### Table of density and maximum zone-centre phonon frequency without LO shift for crystals that contain nitrogen

Entries: 10 crystals that contain nitrogen. For each, density and maximum zone-centre phonon frequency without LO shift as calculated with PET-OMAD-S (UPET 0.3.1).

\begin{tabular}{lrrr}
\hline
crystal & structure & density (g/cm³) & max. phonon at Γ, no LO shift (cm⁻¹) \\
\hline
InN & rock salt & 8.502 & 295.8 \\
Hf2Nb2MoN5 & I4mm & 10.923 & 607.8 \\
LaScGaN3 & I4mm & 6.150 & 609.0 \\
MoN & P6\_3/mmc & 9.304 & 618.1 \\
Ga7P3N4 & R3m & 5.119 & 639.5 \\
YScAl2N4 & C2/m & 4.800 & 667.4 \\
Sc2InBN4 & P3m1 & 4.458 & 1189.5 \\
InB2PN2 & Imm2 & 3.304 & 1216.0 \\
CdCN2 & R-3m & 4.848 & 2031.1 \\
KLi3H8N4 & I-4 & 1.243 & 3386.2 \\
\hline
\end{tabular}

The highest density belongs to Hf2Nb2MoN5 (10.923 g/cm³) and the lowest to KLi3H8N4 (1.243 g/cm³). Crystals with a higher density mostly have a lower maximum zone-centre phonon frequency without LO shift. Exception: CdCN2 has the higher density (4.848 g/cm³ vs 4.458 g/cm³ for Sc2InBN4), but its maximum zone-centre phonon frequency without LO shift is higher (2031.1 cm⁻¹ vs 1189.5 cm⁻¹). YScAl2N4 and CdCN2 match closely in density (4.800 g/cm³ vs 4.848 g/cm³) while differing in maximum zone-centre phonon frequency without LO shift (667.4 cm⁻¹ vs 2031.1 cm⁻¹).